## Comparison of crystals of space group R3m by calculated formation energy, volume per atom and band gap

Listed below are the formation energy, volume per atom and band gap of 10 crystals of space group R3m, as calculated with r2SCAN+D3(BJ) in VASP 6.6.1.

\begin{tabular}{lrrr}
\hline
crystal & formation energy (eV/atom) & volume per atom (Å³) & band gap (eV) \\
\hline
CdSnS2 & -0.4461 & 27.47 & 0.984 \\
GaIn3Se2S2 & -0.6787 & 26.59 & 0.899 \\
NaGaSeS & -0.9660 & 19.75 & 0.816 \\
AgBiPCl & -0.2900 & 23.35 & 0.802 \\
WTeS & -0.4677 & 21.38 & 0.746 \\
SbAsTe2Se & -0.1130 & 28.51 & 0.532 \\
HgSnSe2 & -0.2037 & 30.15 & 0.381 \\
SiPbAs2 & 0.0523 & 28.88 & 0.192 \\
TaSe2 & -0.9250 & 22.10 & 0.000 \\
Bi3As5 & -0.0066 & 26.72 & 0.000 \\
\hline
\end{tabular}

The largest volume per atom in the table is found for HgSnSe2 (30.15 Å³), and the smallest volume per atom for NaGaSeS (19.75 Å³). A broad positive relation between volume per atom and formation energy is seen: the crystals with a larger volume per atom mostly show a higher formation energy. Counter to the trend, HgSnSe2 shows a formation energy of -0.2037 eV/atom, which is lower than the -0.0066 eV/atom found for Bi3As5, even though HgSnSe2 has the larger volume per atom (30.15 Å³ against 26.72 Å³). Averaged over the 3 crystals that contain arsenic, the volume per atom is 28.04 Å³. For the other crystals, the average is 24.40 Å³. For GaIn3Se2S2 and Bi3As5, the volume per atom is almost identical (26.59 Å³ against 26.72 Å³), whereas the formation energy differs clearly (-0.6787 eV/atom against -0.0066 eV/atom).